# Table of density of states near the Fermi level and defect formation energy for point defects in crystals that contain carbon

This table gives calculated density of states near the Fermi level and defect formation energy for 6 point defects in crystals that contain carbon. The method is PBE, and the program is the unnamed code.

```
crystal,crystal structure,defect,DOS within 0.4 eV of the Fermi level (states/eV per atom),defect formation energy (eV)
ScNbC2,R-3m,"Nb vacancy, −0.5% biaxial strain in the (0001) plane, cell of 27 atoms",0.4,9.06
Nb5C2N3,Cm,"C interstitial, cell of 31 atoms",0.3,1.93
Zr5C2N3,R-3m,"C-on-N antisite (site 2 of 2), cell of 40 atoms",0.3,1.39
TaSiC2,P6_3mc,"Si-on-C antisite (3-fold site), cell of 32 atoms",0.4,1.71
In2CO,R3m,"O interstitial, cell of 29 atoms",0.2,-1.19
Nb6AlSiC4,P-6m2,"Nb vacancy (site 1 of 3), cell of 47 atoms",0.4,3.61
```

The Nb vacancy in ScNbC2 has the highest defect formation energy in the table, 9.06 eV, and the O interstitial in In2CO has the lowest, at -1.19 eV. There is a tendency for the density of states near the Fermi level to be higher in crystals whose defect formation energy is higher. The tendency does not hold for the C interstitial in Nb5C2N3 and the Si-on-C antisite in TaSiC2. The defect formation energy of the C interstitial in Nb5C2N3 is higher (1.93 eV against 1.71 eV), but its density of states near the Fermi level is lower (0.3 states/eV per atom against 0.4 states/eV per atom). For the defect formation energy, the mean is 4.87 eV over the 3 crystals that contain niobium and 0.64 eV over all others.